We consider 11 crystals that contain nitrogen. For each of them, longitudinal speed of sound, formation energy and volume per atom were calculated with MACE-MPA-0+D3(BJ), using MACE 0.3.16.

```json
[
  {"crystal": "Sc3AlN4", "structure": "Cmmm", "longitudinal speed of sound (km/s)": 10.3, "formation energy (eV/atom)": -1.873, "volume per atom (Å³)": 10.514},
  {"crystal": "ZrHf5N6O3", "structure": "Cm", "longitudinal speed of sound (km/s)": 5.4, "formation energy (eV/atom)": -2.327, "volume per atom (Å³)": 11.796},
  {"crystal": "ZrTi5N4O6", "structure": "Cm", "longitudinal speed of sound (km/s)": 7.9, "formation energy (eV/atom)": -2.506, "volume per atom (Å³)": 11.996},
  {"crystal": "Zr3Ge3N8", "structure": "Imm2", "longitudinal speed of sound (km/s)": 6.5, "formation energy (eV/atom)": -0.706, "volume per atom (Å³)": 12.120},
  {"crystal": "Y2Sc3GaN6", "structure": "Cm", "longitudinal speed of sound (km/s)": 7.6, "formation energy (eV/atom)": -1.634, "volume per atom (Å³)": 12.122},
  {"crystal": "SiGe3Sn2N8", "structure": "C2", "longitudinal speed of sound (km/s)": 6.9, "formation energy (eV/atom)": -0.231, "volume per atom (Å³)": 12.350},
  {"crystal": "YSc2InN4", "structure": "R3m", "longitudinal speed of sound (km/s)": 7.7, "formation energy (eV/atom)": -1.456, "volume per atom (Å³)": 12.362},
  {"crystal": "Al3PN2", "structure": "Imm2", "longitudinal speed of sound (km/s)": 9.1, "formation energy (eV/atom)": -1.093, "volume per atom (Å³)": 12.899},
  {"crystal": "Si3Pb3N8", "structure": "P-6", "longitudinal speed of sound (km/s)": 4.1, "formation energy (eV/atom)": -0.066, "volume per atom (Å³)": 13.751},
  {"crystal": "Al2PN", "structure": "P3m1", "longitudinal speed of sound (km/s)": 8.1, "formation energy (eV/atom)": -0.812, "volume per atom (Å³)": 14.826},
  {"crystal": "AlGaPN", "structure": "P3m1", "longitudinal speed of sound (km/s)": 6.2, "formation energy (eV/atom)": -0.494, "volume per atom (Å³)": 15.299}
]
```

There is a general trend between the formation energy and the volume per atom. It is not strict, but a higher formation energy mostly means a larger volume per atom. Zr3Ge3N8 and YSc2InN4 run against this tendency. Although Zr3Ge3N8 has the higher formation energy (−0.706 eV/atom, compared with −1.456 eV/atom for YSc2InN4), its volume per atom of 12.120 Å³ is smaller than the 12.362 Å³ of YSc2InN4. Of all the crystals, Si3Pb3N8 has the highest formation energy, with −0.066 eV/atom. At the other end stands ZrTi5N4O6, with −2.506 eV/atom. The mean formation energy depends on the group. It is −1.846 eV/atom for the 3 crystals that contain zirconium. It is −0.957 eV/atom for those that do not.